## Crystals of space group P3m1, with minimum direct gaps

Calculated minimum direct gaps are tabulated for 9 crystals of space group P3m1. Calculations were done with SCAN in GPAW 26.7.0. The crystal structures had been relaxed with a different method, PBE, before these calculations. The mean atomic mass is not a calculated result. It follows from the formula.

| crystal | minimum direct gap (eV) | mean atomic mass (u) |
|---|---|---|
| MgSiN2 | 2.0 | 20.10 |
| Al2GaN3 | 3.4 | 27.62 |
| Al2GaP3 | 2.4 | 36.10 |
| Be3CdSe2S2 | 2.7 | 45.19 |
| Si3Sn | 0.3 | 50.74 |
| Mg3HgSeS3 | 1.5 | 56.08 |
| Al2GaAs3 | 1.3 | 58.08 |
| Al2GaSb3 | 0.5 | 81.49 |
| ZnCd3Te2Se2 | 0.3 | 101.97 |

A tendency is seen: as the mean atomic mass rises, the minimum direct gap mostly falls. Compare Be3CdSe2S2 (mean atomic mass 45.19 u, minimum direct gap 2.7 eV) with MgSiN2 (mean atomic mass 20.10 u, minimum direct gap 2.0 eV). Be3CdSe2S2 has the higher mean atomic mass, yet the larger minimum direct gap. A steady fall in minimum direct gap is seen as one element moves down its group: Al2GaN3 3.4 eV, Al2GaP3 2.4 eV, Al2GaAs3 1.3 eV, Al2GaSb3 0.5 eV.